## Computed density, density of states near the Fermi level and volume per atom in crystals of the CsCl type

For 9 crystals of the CsCl type I calculated the density, density of states near the Fermi level and volume per atom with LDA, using VASP, and the following table sets out the results.

\begin{tabular}{lrrr}
\hline
crystal & density (g/cm³) & DOS within 0.2 eV of the Fermi level (states/eV per atom) & volume per atom (Å³) \\
\hline
VRe & 14.724 & 0.48 & 13.373 \\
BeAu & 13.894 & 0.23 & 12.309 \\
HfCu & 12.748 & 1.34 & 15.764 \\
ZrAu & 12.600 & 1.25 & 18.990 \\
ZnNi & 9.256 & 0.56 & 11.129 \\
ZrCu & 7.868 & 1.29 & 16.333 \\
TiCu & 6.812 & 1.40 & 13.580 \\
YCu & 6.511 & 0.58 & 19.441 \\
SiSn & 6.013 & 0.51 & 20.269 \\
\hline
\end{tabular}

Of the crystals in the table, SiSn has the largest volume per atom (20.269 Å³) and ZnNi the smallest (11.129 Å³). If I compare two crystals from the table, the one with the higher density more often than not has the smaller volume per atom. Compare ZrAu and TiCu. The density is 12.600 g/cm³ for ZrAu and 6.812 g/cm³ for TiCu, the volume per atom 18.990 Å³ and 13.580 Å³. Here the crystal with the higher density has the larger volume per atom, contrary to the trend. Although ZrAu has the larger volume per atom, it is denser than TiCu. The reason is that its atoms are heavier on average, 144 u against 56 u. I find no consistent direction in the volume per atom along TiCu 13.580 Å³, ZrCu 16.333 Å³, HfCu 15.764 Å³, although one element simply moves down its group.